# Sheets that contain tellurium: ionisation energy, band gap and electron affinity

The ionisation energy, band gap and electron affinity of 6 sheets that contain tellurium were calculated with optB86b-vdW in VASP and are tabulated below. The crystal structures were relaxed beforehand with r2SCAN+D3(BJ).

| crystal | form | ionisation energy (eV) | band gap (eV) | electron affinity (eV) |
|---|---|---|---|---|
| Sn4TeSe4S3 | single layer | 6.1 | 0.70 | 5.4 |
| BiSbTe3 | single layer | 5.3 | 0.77 | 4.5 |
| TiGeTe6 | single layer | 4.9 | 0.38 | 4.5 |
| GaTe | 3 layers | 4.9 | 0.76 | 4.2 |
| As2Te3 | 2 layers | 4.9 | 0.51 | 4.4 |
| AsPTe3 | 3 layers | 4.6 | 0.32 | 4.3 |

Crystals with a larger electron affinity generally have a higher ionisation energy. The tendency does not hold for AsPTe3 and GaTe: the electron affinity of AsPTe3 is larger (4.3 eV against 4.2 eV), while its ionisation energy is lower (4.6 eV against 4.9 eV). Sn4TeSe4S3 has the largest electron affinity in the table, at 5.4 eV, and GaTe the smallest, at 4.2 eV.